### Computed lattice parameter a, Fermi velocity and density of states near the Fermi level of crystals of the CdI2 type

Here are 6 crystals of the CdI2 type with their lattice parameter a, Fermi velocity and density of states near the Fermi level, calculated with PBEsol using ABINIT 10.8.3. Unlike the other columns, the mean atomic mass is simply worked out from the formula.

```
crystal  a (Å)  mean atomic mass (u)  mean Fermi velocity (×10⁵ m/s)  DOS within 0.2 eV of the Fermi level (states/eV per atom)
W2C       3.03                   127                           6.897                                                      0.467
CaSi2     3.86                    32                           6.498                                                      0.197
SrSi2     3.96                    48                           6.209                                                      0.237
Hf2N      3.21                   124                           3.011                                                      0.806
Zr2N      3.26                    65                           2.573                                                      1.011
Ti2N      2.97                    37                           2.080                                                      1.081
```

On the whole, the lattice parameter a falls as the density of states near the Fermi level rises in this table. Zr2N and W2C go the other way. The density of states near the Fermi level is 1.011 states/eV per atom for Zr2N and 0.467 states/eV per atom for W2C, so higher for Zr2N, but the lattice parameter a of Zr2N is larger, 3.26 Å against 3.03 Å. Averaged over the 3 crystals that contain nitrogen, the lattice parameter a comes to 3.15 Å. For the rest it is 3.62 Å. With one element moving down its group, as in Ti2N 2.97 Å, Zr2N 3.26 Å, Hf2N 3.21 Å, the lattice parameter a changes direction along the way. Of all the crystals here, SrSi2 has the largest lattice parameter a (3.96 Å) and Ti2N the smallest (2.97 Å).